This entry collects 10 films with (010) faces that contain oxygen. For each one I list the mean nearest-neighbour distance and surface energy, calculated in SevenNet 0.13.0 at the SevenNet-l3i5 level.

```
crystal	crystal structure	film	mean nearest-neighbour distance (Å)	surface energy (J/m²)
Li2CuO2(010)	Immm	5.6 Å	1.927	0.6
MgBe3O4(010)	Cm	4.3 Å	1.607	0.9
TiNbO4(010)	Cmmm	10.1 Å	1.947	0.6
AlInO3(010)	Cc	6.1 Å	1.797	1.2
Ag2O3(010)	Fdd2	6.5 Å	2.020	0.8
NbVO5(010)	Cm	7.5 Å	1.758	0.4
TiO2(010)	Pbca	4.6 Å	1.828	0.6
Mg2ZnO3(010)	Immm	4.3 Å	2.129	0.8
TaNbO5(010)	Cm	3.8 Å	1.864	0.5
GeSnO4(010)	P2_12_12	10.2 Å	1.882	1.1
```

The surface energy does not follow the mean nearest-neighbour distance in any obvious way here.